**Films with (010) faces: mean nearest-neighbour distance and surface energy**

We calculated the mean nearest-neighbour distance and surface energy of 11 films with (010) faces. The method was PET-OMat-S, and the program was UPET.

| crystal | crystal structure | film | mean nearest-neighbour distance (Å) | surface energy (J/m²) |
|---|---|---|---|---|
| CoNiCu(010) | Imm2 | 8.8 Å | 2.45 | 2.171 |
| MgZnO2(010) | Cm | 6.5 Å | 1.93 | 1.123 |
| AlGa2P3(010) | Imm2 | 17.5 Å | 2.37 | 0.736 |
| ZrTiSi4(010) | P-1 | 5.0 Å | 2.49 | 1.453 |
| CoNiSiGe(010) | Pmn2_1 | 5.3 Å | 2.34 | 1.800 |
| Si3Ge4Sn2C(010) | Imm2 | 4.0 Å | 2.42 | 0.668 |
| VWSi4(010) | Cmmm | 11.7 Å | 2.53 | 2.204 |
| TaCrO4(010) | Cmmm | 13.1 Å | 1.98 | 0.582 |
| KSb2(010) | C2/m | 6.3 Å | 3.07 | 0.230 |
| GaInAs2(010) | Cm | 4.2 Å | 2.49 | 0.389 |
| AgBiO2(010) | C2/m | 5.3 Å | 2.08 | 0.421 |

Of all crystals listed, KSb2(010) has the largest mean nearest-neighbour distance (3.07 Å). MgZnO2(010) has the smallest mean nearest-neighbour distance (1.93 Å). Surface energy and mean nearest-neighbour distance show no clear relation in this table.